The following data cover 7 crystals of space group Cmm2. For each, the table gives the density, band gap, formation energy and volume per atom, calculated with PBE in the unnamed plane-wave code.

| crystal | density (g/cm³) | band gap (eV) | formation energy (eV/atom) | volume per atom (Å³) |
|---|---|---|---|---|
| HfTi2WO8 | 7.063 | 0.000 | −2.79 | 11.483 |
| NbWMo2 | 11.879 | 0.000 | −0.05 | 16.378 |
| VIr2RuO8 | 8.666 | 0.000 | −1.23 | 10.610 |
| NbIr2RuO8 | 8.743 | 0.000 | −1.30 | 11.180 |
| TaIr2RuO8 | 9.814 | 0.000 | −1.35 | 11.202 |
| Cu2Ag2SO | 5.660 | 0.618 | −0.19 | 19.114 |
| Ti2Sn3O10 | 5.734 | 1.803 | −2.15 | 11.813 |

The highest density in the table belongs to NbWMo2 (11.879 g/cm³). The lowest density belongs to Cu2Ag2SO (5.660 g/cm³). As a rule, crystals with a larger band gap have a lower density, though the tendency is not strict. Ti2Sn3O10 and Cu2Ag2SO show an exception. The band gap is larger for Ti2Sn3O10 (1.803 eV, against 0.618 eV for Cu2Ag2SO), yet the density of Ti2Sn3O10 is higher: 5.734 g/cm³ against 5.660 g/cm³. A simple case is the series VIr2RuO8 8.666 g/cm³, NbIr2RuO8 8.743 g/cm³, TaIr2RuO8 9.814 g/cm³: one element steps down its group, and with every step the density rises. PBE usually gives volumes slightly larger than measured, and so densities slightly too low.